# Results for crystals of space group Pm-3n: mean nearest-neighbour distance, density and formation energy

I've put the mean nearest-neighbour distance, density and formation energy of 9 crystals of space group Pm-3n into the table below. The figures come from PBEsol calculations run in GPAW. The mean atomic mass follows from the formula alone and needs no calculation of this kind.

\begin{tabular}{lrrrr}
\hline
crystal & mean nearest-neighbour distance (Å) & density (g/cm³) & mean atomic mass (u) & formation energy (eV/atom) \\
\hline
Mn3Ga & 2.31 & 8.659 & 59 & -0.03 \\
V3Co & 2.37 & 7.213 & 53 & -0.22 \\
V3Sb & 2.51 & 7.855 & 69 & -0.28 \\
V3Sn & 2.53 & 7.631 & 68 & -0.13 \\
PtMo3 & 2.55 & 13.174 & 121 & -0.13 \\
Nb3Ga & 2.64 & 8.623 & 87 & -0.21 \\
Nb3Pt & 2.64 & 11.684 & 118 & -0.42 \\
Nb3Sb & 2.69 & 9.302 & 100 & -0.35 \\
Ta3Sb & 2.70 & 15.336 & 166 & -0.15 \\
\hline
\end{tabular}

In most cases a higher mean atomic mass goes with a larger mean nearest-neighbour distance, although there are exceptions. PtMo3 has a higher mean atomic mass than Nb3Sb (121 u against 100 u), but its mean nearest-neighbour distance, 2.55 Å, is smaller than that of Nb3Sb, 2.69 Å. The mean nearest-neighbour distance is largest for Ta3Sb, at 2.70 Å, and smallest for Mn3Ga, at 2.31 Å. The mean nearest-neighbour distance increases consistently along V3Sb 2.51 Å, Nb3Sb 2.69 Å, Ta3Sb 2.70 Å, in which one element is exchanged for the one below it in the same group.